## Calculated volume per atom and shortest interatomic distance for crystals of three elements

The unnamed code was used with PBE for all entries. The table holds volume per atom and shortest interatomic distance. It covers 16 crystals of three elements.

\begin{tabular}{lrrr}
\hline
crystal & structure & volume per atom (Å³) & shortest distance (Å) \\
\hline
K2PtC2 & P-3m1 & 24.57 & 1.275 \\
BiVO4 & I4\_1/a & 13.10 & 1.736 \\
PbTiO3 & P4mm & 14.10 & 1.740 \\
Ti2InB2 & P-6m2 & 13.06 & 1.779 \\
BaTiO3 & P4mm & 13.35 & 1.811 \\
BaTiO3 & R3m & 13.39 & 1.868 \\
LiTaO3 & R3c & 10.82 & 1.924 \\
SrTiO3 & cubic perovskite & 12.20 & 1.968 \\
LaNbN3 & R3c & 13.67 & 2.008 \\
ZrSiO & P4/nmm & 13.39 & 2.205 \\
CdSiP2 & chalcopyrite & 21.67 & 2.273 \\
SrSnS3 & cubic perovskite & 25.69 & 2.523 \\
AgInTe2 & chalcopyrite & 35.06 & 2.813 \\
NaCdI3 & cubic perovskite & 42.39 & 2.981 \\
Ge2Sb2Te5 & P-3m1 & 31.28 & 3.000 \\
CsSnI3 & cubic perovskite & 49.33 & 3.135 \\
\hline
\end{tabular}

There is a trend here. Where the shortest interatomic distance is larger, the volume per atom is mostly larger as well. SrTiO3 and K2PtC2 break this trend. SrTiO3 has the larger shortest interatomic distance of the two, 1.968 Å against 1.275 Å. Yet its volume per atom is smaller: 12.20 Å³ against 24.57 Å³. Among these crystals, CsSnI3 has the largest shortest interatomic distance. K2PtC2 has the smallest one. Split the table into two groups. The 7 crystals that contain oxygen have a mean shortest interatomic distance of 1.893 Å. The rest average 2.421 Å.

PBE usually gives volumes slightly larger than measured. So its densities come out slightly too low.